For each of 11 crystals of two elements, the density and formation energy were calculated using r2SCAN as implemented in the unnamed code, and the results are collected in the following table.

| crystal | structure | density (g/cm³) | formation energy (eV/atom) |
|---|---|---|---|
| Li2S | Pn-3m | 1.071 | -1.1606 |
| Zn2Al7 | P-31m | 3.754 | 0.0248 |
| TiSi | rock salt | 3.829 | -0.4646 |
| Cu3P | ReO3 type | 4.499 | 0.2623 |
| LaGa6 | Pm-3m | 4.702 | 0.1836 |
| CuSi2 | I4/mcm | 4.856 | 0.3939 |
| GeSe | CsCl type | 6.077 | 0.3032 |
| In2O3 | P-4m2 | 6.555 | -1.4578 |
| InSb | Pmna | 6.974 | 0.0922 |
| IrO2 | I4_1/amd | 10.297 | -0.6290 |
| CuRu5 | P-6m2 | 11.825 | 0.0895 |

No clear relation between the density and the formation energy is apparent in this table. CuRu5 shows the highest density of all entries, 11.825 g/cm³. At the other end of the range lies Li2S, with 1.071 g/cm³.